### Computed volume per atom, density and band gap for crystals of space group P-3m1 that contain hydrogen

Using PBEsol in GPAW, volume per atom, density and band gap were calculated for 9 crystals of space group P-3m1 that contain hydrogen, and the table gives the results.

```
crystal     volume per atom (Å³)  density (g/cm³)  band gap (eV)
Ca2HN                     15.884            2.487           1.59
NaLi2H3                    9.838            1.122           3.63
BaV2H2                    15.873            5.047           0.00
BaGa2H2                   16.881            5.485           0.00
K9Te3H2F                  29.104            2.874           2.96
Y2H2C                     13.467            4.731           0.00
Ca2MgNi3H9                 8.048            3.984           0.00
K9Te3HF2                  28.732            2.981           2.76
Rb4TiPtH12                15.443            3.566           0.83
```

Looking at the density alone, the range runs from 1.122 g/cm³ for NaLi2H3 to 5.485 g/cm³ for BaGa2H2. A tendency is clear: where the band gap is larger, the density is mostly lower. K9Te3H2F runs against this: its band gap is larger than that of Ca2HN (2.96 eV against 1.59 eV), yet its density, 2.874 g/cm³, is higher than the 2.487 g/cm³ of Ca2HN.